Density and mean nearest-neighbour distance of crystals of space group P4/mmm that contain selenium, calculated values

For 10 crystals of space group P4/mmm that contain selenium, the density and mean nearest-neighbour distance were computed with PET-OMat-S in UPET 0.3.1. The table shows them. The mean atomic mass column comes from the formula, not from the calculations.

```
crystal     density (g/cm³)  mean atomic mass (u)  mean nearest-neighbour distance (Å)
Cd4Se3S                6.47                  89.8                                2.793
CdPbSeS                6.98                 107.7                                2.923
Cd2TeSe                6.79                 107.8                                2.969
BaSn2PbSe6             5.80                 105.6                                2.873
Mn2TeSe                5.89                  79.1                                2.809
SeS                    4.59                  55.5                                2.679
InAgSe2                6.88                  95.2                                2.816
PtPb3TeSe3             8.81                 147.6                                2.976
Zn3InSe3S              5.93                  72.5                                2.693
Sn3PbSeS3              5.83                  92.3                                2.971
```

Of the crystals in the table, PtPb3TeSe3 has the largest mean nearest-neighbour distance, 2.976 Å, and SeS the smallest mean nearest-neighbour distance, 2.679 Å. In most cases, the crystal with the larger mean nearest-neighbour distance also has the higher mean atomic mass. Compare Sn3PbSeS3 with CdPbSeS: mean nearest-neighbour distance 2.971 Å against 2.923 Å, mean atomic mass 92.3 u against 107.7 u. The mean nearest-neighbour distance of Sn3PbSeS3 is larger, and still its mean atomic mass is lower. With mean nearest-neighbour distances of 2.969 Å and 2.976 Å, Cd2TeSe and PtPb3TeSe3 are close in mean nearest-neighbour distance, yet their mean atomic masses of 107.8 u and 147.6 u are not.